# Electron affinity and band gap for a set of films that contain lead

The following 15 films that contain lead are listed with their electron affinity and band gap, as calculated with PBE in the program CP2K 2026.2. The crystal structures had been relaxed with PBEsol before these calculations.

| crystal | crystal structure | film | electron affinity (eV) | band gap (eV) |
|---|---|---|---|---|
| Sn4Pb2Te3Se3(110) | P2/m | 3.8 Å | 4.17 | 0.213 |
| CdPbSe2(100) | Pmn2_1 | 4.0 Å | 4.12 | 1.032 |
| Pb3Te2Se(10-10) | P-3m1 | 7.7 Å | 4.00 | 0.565 |
| SnPbTeSe(11-20) | R3m | 6.6 Å | 3.97 | 0.344 |
| CdPb3Te4(100) | C2/m | 7.3 Å | 3.90 | 0.253 |
| Pb2TeSe(110) | Pmc2_1 | 12.7 Å | 3.81 | 0.702 |
| Si2PbC3(11-20) | P3m1 | 9.9 Å | 3.76 | 0.473 |
| SnPb4Se5(11-20) | R-3m | 8.6 Å | 3.73 | 0.821 |
| MgPbSeS(11-20) | R3m | 6.0 Å | 3.56 | 0.854 |
| CdPbSeS(11-20) | R3m | 4.2 Å | 3.47 | 1.704 |
| Pb5Se2S3(11-20) | R-3m | 8.5 Å | 3.45 | 1.176 |
| Pb2SeS(11-20) | R-3m | 8.5 Å | 3.41 | 1.168 |
| Pb2Bi2Te5(010) | Cm | 6.3 Å | 3.21 | 0.981 |
| Pb4SeS3(11-20) | R-3m | 4.2 Å | 3.12 | 1.677 |
| SrPbF4(11-20) | R-3m | 4.1 Å | 1.28 | 5.185 |

Crystals with a larger band gap tend to have a smaller electron affinity. The trend does not hold everywhere. Compared with Si2PbC3(11-20), CdPbSe2(100) has a larger band gap (1.032 eV against 0.473 eV), but its electron affinity is larger (4.12 eV against 3.76 eV). Of the crystals listed, 6 contain tellurium. Their mean band gap is 0.510 eV, while that of the others is 1.566 eV. The band gap ranges from 0.213 eV for Sn4Pb2Te3Se3(110) to 5.185 eV for SrPbF4(11-20).